For 10 point defects in crystals that contain magnesium, the table gives the maximum shift of a host atom, maximum gap near the Fermi level and maximum atomic spin moment as calculated with r2SCAN+rVV10 using the unnamed plane-wave code.

| crystal | crystal structure | defect | max. shift of a host atom (Å) | max. gap near the Fermi level (eV) | max. spin moment of an atom (μB) |
|---|---|---|---|---|---|
| KMgF3 | cubic perovskite | K vacancy, cell of 39 atoms | 0.07 | 8.3 | 0.0 |
| RbMgF3 | cubic perovskite | Rb vacancy, cell of 39 atoms | 0.05 | 8.3 | 0.0 |
| Mg2SiO4 | spinel | Mg vacancy, cell of 55 atoms | 0.14 | 5.5 | 0.2 |
| MgH2O2 | P-3m1 | H vacancy, cell of 44 atoms | 0.34 | 3.9 | 0.8 |
| Mg14Ge5O24 | Pbam | Mg vacancy (site 6 of 6), cell of 85 atoms | 0.25 | 3.8 | 0.6 |
| Mg2VO3 | Immm | O vacancy (site 2 of 2), cell of 47 atoms | 0.11 | 2.2 | 2.3 |
| Mg6NiO8 | Fm-3m | Mg vacancy, cell of 29 atoms | 0.09 | 1.4 | 0.3 |
| MgZn3Cd2O6 | Cm | Cd vacancy (site 2 of 2), cell of 35 atoms | 0.23 | 1.1 | 0.3 |
| MgNiO3 | R-3 | H interstitial, cell of 41 atoms | 0.35 | 1.0 | 0.8 |
| Mg3BN3 | P4/mmm | B vacancy, cell of 55 atoms | 0.28 | 0.7 | 0.4 |

- Where the maximum shift of a host atom is larger, the maximum atomic spin moment is usually larger as well.
- One exception is the B vacancy in Mg3BN3. It has a larger maximum shift of a host atom than the O vacancy in Mg2VO3, 0.28 Å against 0.11 Å, but a smaller maximum atomic spin moment, 0.4 μB against 2.3 μB.
- Of the crystals listed, the H interstitial in MgNiO3 has the largest maximum shift of a host atom, at 0.35 Å, and the Rb vacancy in RbMgF3 the smallest, at 0.05 Å.